Set: 14 crystals that contain chlorine. Quantities: volume per atom and band gap. Source: rev-vdW-DF2 calculations in CP2K 2026.2. Mean atomic mass is a property of the formula, not an output of the calculations. Some of these crystals exist only on paper. Whether all of them can be made is not shown by calculations like these.

| crystal | volume per atom (Å³) | mean atomic mass (u) | band gap (eV) |
|---|---|---|---|
| KClO4 (F-43m) | 17.511 | 23.09 | 4.600 |
| SrHCl (P4/nmm) | 19.547 | 41.36 | 4.547 |
| SrClF (P4/nmm) | 19.868 | 47.36 | 5.919 |
| NaLiCl2 (P4/mmm) | 20.003 | 25.21 | 5.369 |
| GaCuCl4 (C2/m) | 21.250 | 45.84 | 0.482 |
| Na3LiCl4 (Pm-3m) | 21.374 | 27.21 | 5.101 |
| GaAuCl4 (C2/m) | 23.537 | 68.08 | 0.787 |
| CaCl2 (fluorite) | 25.074 | 36.99 | 4.748 |
| CdCl2 (R-3m) | 25.448 | 61.10 | 3.090 |
| ZrHfBr3Cl3 (P-62m) | 28.381 | 76.97 | 0.000 |
| Zr2Br3Cl3 (P-62m) | 28.843 | 66.06 | 0.000 |
| In2PCl (P-6m2) | 34.530 | 74.02 | 0.620 |
| Cs2Pb2Br3Cl3 (R-3m) | 40.009 | 102.63 | 1.864 |
| CsSrBr2Cl (Pm) | 40.254 | 83.16 | 4.209 |

The volume per atom spans from 17.511 Å³ for KClO4 to 40.254 Å³ for CsSrBr2Cl. In most cases, where the volume per atom is larger, the mean atomic mass is higher. Compare Na3LiCl4 and SrClF. Na3LiCl4 has the larger volume per atom, 21.374 Å³ against 19.868 Å³. Its mean atomic mass, 27.21 u, is still lower than the 47.36 u of SrClF. Among the 4 crystals that contain bromine, the mean volume per atom is 34.372 Å³. Among the others it is 22.814 Å³.